The table below lists 13 crystals that contain fluorine with their mean nearest-neighbour distance and formation energy. All of these values come from SevenNet-l3i5 calculations run in SevenNet 0.13.0.

| crystal | structure | mean nearest-neighbour distance (Å) | formation energy (eV/atom) |
|---|---|---|---|
| NaMgF3 | cubic perovskite | 2.1403 | -3.2352 |
| CaClF | P6_3/mmc | 2.5451 | -3.1371 |
| MgZnF4 | I4_1md | 2.0236 | -2.9633 |
| NaLi2F3 | Immm | 2.0611 | -2.8625 |
| CaHgF4 | Cmmm | 2.2884 | -2.6780 |
| KNaZn2F6 | Fm-3m | 2.2160 | -2.5415 |
| SnPbF4 | R-3m | 2.5361 | -2.3460 |
| Cs2CdClF3 | Immm | 2.5101 | -2.2752 |
| Li2ClF | P4/mmm | 2.2967 | -2.2523 |
| PbClF | P6_3/mmc | 2.7154 | -1.7741 |
| NaAuF4 | I4/mcm | 2.0600 | -1.7542 |
| CuF | zinc blende | 2.0896 | -0.8155 |
| Zn3Ge3P4F4 | Imm2 | 2.1088 | -0.7897 |

The mean nearest-neighbour distance is largest for PbClF (2.7154 Å) and smallest for MgZnF4 (2.0236 Å). In this table there is no clear connection between the mean nearest-neighbour distance and the formation energy. NaLi2F3 and NaAuF4 have nearly the same mean nearest-neighbour distance, 2.0611 Å and 2.0600 Å, but their formation energy differs clearly: -2.8625 eV/atom against -1.7542 eV/atom.